For 9 crystals that contain phosphorus, the Poisson's ratio, effective hole mass and shear modulus were calculated with PBEsol in VASP 6.6.1. The values are given below. Unlike the other columns, the mean atomic mass is fixed by the formula.

| crystal | Poisson's ratio | hole mass (mₑ) | shear modulus (GPa) | mean atomic mass (u) |
|---|---|---|---|---|
| GaInP2 (P-4m2) | 0.271 | 0.2 | 40 | 61.6 |
| Ga2CuPSeS (C222_1) | 0.293 | 0.2 | 39 | 57.5 |
| Al8Sb4AsP3 (I-4m2) | 0.274 | 0.2 | 35 | 54.4 |
| B3AsP2 (Pmm2) | 0.142 | 0.3 | 150 | 28.2 |
| Mg6AsP3 (R-3m) | 0.232 | 0.5 | 38 | 31.4 |
| Sr2PCl (R-3m) | 0.244 | 0.7 | 21 | 60.4 |
| Au6AsPS6 (R3) | 0.365 | 0.9 | 11 | 105.7 |
| Cs3P2Cl9 (P-3m1) | 0.241 | 0.9 | 8 | 55.7 |
| Rb4HgP2 (R-3m) | 0.294 | 1.8 | 8 | 86.3 |

Of all entries, the Poisson's ratio is highest for Au6AsPS6, at 0.365, and lowest for B3AsP2, at 0.142. Crystals with a higher mean atomic mass mostly have a higher Poisson's ratio as well. GaInP2 and Ga2CuPSeS run against this. GaInP2 has the higher mean atomic mass (61.6 u against 57.5 u), but its Poisson's ratio, 0.271, is lower than the 0.293 of Ga2CuPSeS.